### Calculated densities of states near the Fermi level of crystals that contain nickel

GPAW calculations with PBEsol gave the densities of states near the Fermi level of the 12 crystals that contain nickel in the table. The calculations use structures relaxed previously with PBE. Mean atomic masses come from the chemical formulas, not from the calculations.

```
crystal      structure  mean atomic mass (u)  DOS within 0.2 eV of the Fermi level (states/eV per atom)
Al3Ni2           P-3m1                 39.67                                                       0.27
Ga3Ni2           P-3m1                 65.31                                                       0.28
Ni3IrSi2         P-3m1                 70.74                                                       0.41
Ni3S2              R32                 48.04                                                       0.41
Ti2Ni3PtSi2         Pm                 65.38                                                       0.47
GaNiCuPt         F-43m                 96.76                                                       0.55
Ni4AgAuSn2      P4/mmm                 97.13                                                       0.56
BaNiCuAs2        I-4m2                 81.88                                                       0.59
LiNiO2            R-3m                 24.41                                                       0.61
KNiS2             C2/c                 40.48                                                       0.65
FeNi              C2/m                 57.27                                                       0.87
TiNi3Ru3W         Pmm2                 88.87                                                       0.96
```

A plot of density of states near the Fermi level against mean atomic mass for these crystals would show scatter rather than a trend. TiNi3Ru3W has the highest density of states near the Fermi level in the table (0.96 states/eV per atom), and Al3Ni2 has the lowest density of states near the Fermi level (0.27 states/eV per atom).